The densities of states near the Fermi level of 8 crystals that contain strontium were calculated with SIESTA 5.4.2 at the LDA level and are collected in the table. Relaxation of the structures had been done with PBE ahead of these runs. Note on the columns: the mean atomic mass is taken from the formula, not calculated.

```
crystal	DOS within 0.2 eV of the Fermi level (states/eV per atom)	mean atomic mass (u)
Sr2NbSnO6 (Fm-3m)	0.199	48
Sr2NbBiO6 (P4/mmm)	0.117	57
Sr2CoH6 (Fm-3m)	0.175	27
BaSrV2O6 (P-6m2)	0.481	42
SrCaVO4 (I4mm)	0.326	35
Sr2TiRuO6 (P4/mmm)	0.389	42
Sr2RuO4 (I4/mmm)	0.504	49
BaSrNb2O6 (Fm-3m)	0.255	51
```

Of these crystals, Sr2RuO4 has the highest density of states near the Fermi level, at 0.504 states/eV per atom, whilst Sr2NbBiO6 has the lowest density of states near the Fermi level, at 0.117 states/eV per atom. In this table there is no clear relation between density of states near the Fermi level and mean atomic mass. Splitting the table, the 3 crystals that contain niobium give a mean density of states near the Fermi level of 0.190 states/eV per atom, the remainder 0.375 states/eV per atom.